**Single layers and their ionisation energy and electron affinity**

All entries are calculated values: the ionisation energy and electron affinity of 16 single layers, computed with vdW-DF-cx using SIESTA 5.4.2.

| crystal | ionisation energy (eV) | electron affinity (eV) |
|---|---|---|
| InF | 4.9 | 2.62 |
| CaI2 | 6.5 | 2.63 |
| ZnCl2 | 7.7 | 3.26 |
| PbI2 | 6.2 | 3.44 |
| GaSe | 5.8 | 3.71 |
| CdCl2 | 7.9 | 3.72 |
| InTe | 5.4 | 3.76 |
| PbBr2 | 6.9 | 3.91 |
| GeSnSb4Te8 | 4.8 | 4.12 |
| GeBi2Te4 | 5.2 | 4.13 |
| MoS2 | 6.0 | 4.15 |
| P | 5.0 | 4.25 |
| InSe | 6.0 | 4.31 |
| MgIn2Se4 | 5.2 | 4.45 |
| HfTiS4 | 6.2 | 5.62 |
| HfSnS4 | 6.5 | 6.33 |

No crystal in the table exceeds the ionisation energy of CdCl2 (7.9 eV), and none falls below that of GeSnSb4Te8 (4.8 eV). Ionisation energy and electron affinity do not appear to be related in any clear way here.